Collected below are the minimum direct gap and mean nearest-neighbour distance of 10 sheets that contain gallium, obtained from PBE+D4 calculations carried out with CP2K 2026.2.

| crystal | form | minimum direct gap (eV) | mean nearest-neighbour distance (Å) |
|---|---|---|---|
| Ga2Bi2Te2SeS3 | single layer | 0.5 | 2.6446 |
| GaTlSeS | single layer | 0.4 | 2.5406 |
| Ga2TeSe | 2 layers | 1.1 | 2.5158 |
| GaInSeS | single layer | 1.3 | 2.5158 |
| GaSe | single layer | 2.1 | 2.4619 |
| Ga4TeSe2S | single layer | 1.4 | 2.4525 |
| Ga2SeS | single layer | 2.3 | 2.4096 |
| AlGaCl6 | single layer | 3.9 | 2.3426 |
| GaS | 3 layers | 1.9 | 2.3414 |
| GaN | single layer | 2.5 | 1.8554 |

Crystals with a larger mean nearest-neighbour distance tend to have a smaller minimum direct gap. The tendency is not without exceptions. Thus Ga2SeS has a larger mean nearest-neighbour distance than GaS (2.4096 Å against 2.3414 Å), yet its minimum direct gap is larger: 2.3 eV compared with 1.9 eV. A close match in mean nearest-neighbour distance does not guarantee a similar minimum direct gap. For AlGaCl6 and GaS, the mean nearest-neighbour distance is 2.3426 Å and 2.3414 Å, whereas the minimum direct gap is 3.9 eV and 1.9 eV.